## Minimum optical phonon frequency, formation energy and elastic constant C11 for a set of crystals that contain scandium

This table covers 9 crystals that contain scandium. The columns give minimum optical phonon frequency, formation energy and elastic constant C11, calculated with SevenNet-0 using SevenNet 0.13.0.

| crystal | structure | min. optical phonon at Γ (cm⁻¹) | formation energy (eV/atom) | C11 (GPa) |
|---|---|---|---|---|
| Sc2BN3 | P-3m1 | -610 | -0.82 | 38.1 |
| ScFeS3 | cubic perovskite | -170 | -0.67 | 184.1 |
| LiScF4 | R-3m | -160 | -3.48 | 131.2 |
| YScAl2As4 | I4/mmm | -67 | -0.76 | 170.2 |
| ScZn2Ru | Heusler | -34 | -0.31 | 90.9 |
| ScAuF4 | R-3m | 49 | -2.58 | 93.0 |
| ScGaCuC2 | P-4m2 | 81 | 0.40 | 186.9 |
| Lu2ScAlO6 | R3 | 125 | -3.47 | 306.4 |
| Sc2AlN3 | P-3m1 | 152 | -1.67 | 392.1 |

ScGaCuC2 has the highest formation energy in the table, at 0.40 eV/atom. LiScF4 has the lowest, at -3.48 eV/atom. Between the formation energy and the minimum optical phonon frequency, this table shows no clear connection.

Imaginary phonon frequencies appear in the table with a negative sign. Where they occur, the structure is not stable in its present form.